Each row is one of 11 crystals that contain nickel, with its calculated net spin moment per atom, density of states near the Fermi level, formation energy and degree of spin polarisation near the Fermi level. The method was PBE, and the program was VASP 6.6.1.

```
crystal	structure	net moment per atom (μB)	DOS within 0.2 eV of the Fermi level (states/eV per atom)	formation energy (eV/atom)	degree of spin polarisation (%)
NiPd	WC type	0.55	2.04	0.091	84
Co5NiRu	Cm	1.23	1.44	0.095	42
Mn2Ni	I4/mmm	0.82	1.41	0.058	26
Nb2Ni3Ag	R-3m	0.27	1.40	0.094	8
Co3Ni2Pt3	R3m	0.94	1.23	0.024	66
Fe2Ni3	P-3m1	1.42	1.14	0.021	68
Ti2Co5NiW2	P4/mmm	0.55	0.96	-0.072	10
MnFe3Ni2Pd2	P4mm	1.76	0.78	-0.032	59
MnInNiAg	P4mm	0.97	0.70	0.145	30
LuMnIn2Ni4	R-3m	0.53	0.59	-0.242	22
NiSnBi2O6	Cm	0.20	0.04	-1.152	0
```

Sort the rows by net spin moment per atom, and the degree of spin polarisation near the Fermi level mostly rises along with it. Co5NiRu and NiPd go against this. Co5NiRu has the larger net spin moment per atom (1.23 μB against 0.55 μB) but the lower degree of spin polarisation near the Fermi level (42 % against 84 %). The highest degree of spin polarisation near the Fermi level belongs to NiPd (84 %), and the lowest degree of spin polarisation near the Fermi level to NiSnBi2O6 (0 %).